# Calculated lattice parameter a, effective hole mass and effective electron mass of crystals of space group I-4

Below are 7 crystals of space group I-4 with their lattice parameter a, effective hole mass and effective electron mass. The values come from calculations with mBEEF, run in VASP 6.6.1. The mean atomic mass comes from the chemical formula, not from the calculations.

| crystal | a (Å) | mean atomic mass (u) | hole mass (mₑ) | electron mass (mₑ) |
|---|---|---|---|---|
| GaAgSnS4 | 5.868 | 61 | 1.999 | 0.28 |
| HfSnS4 | 5.981 | 71 | 1.624 | 0.64 |
| NaGaSnS4 | 6.235 | 49 | 0.996 | 0.51 |
| GaAg2BS4 | 5.612 | 53 | 0.915 | 0.23 |
| LiGaSnS4 | 5.744 | 46 | 0.792 | 0.51 |
| GaAg2BSe4 | 5.891 | 77 | 0.780 | 0.14 |
| Cd2SiSnP4 | 5.811 | 62 | 0.359 | 0.14 |

The effective hole mass ranges from 0.359 mₑ for Cd2SiSnP4 to 1.999 mₑ for GaAgSnS4. The effective electron mass and the effective hole mass tend to go together. A larger effective electron mass usually comes with a larger effective hole mass. An exception is NaGaSnS4. It has a larger effective electron mass than GaAgSnS4 (0.51 mₑ and 0.28 mₑ), yet a smaller effective hole mass (0.996 mₑ and 1.999 mₑ).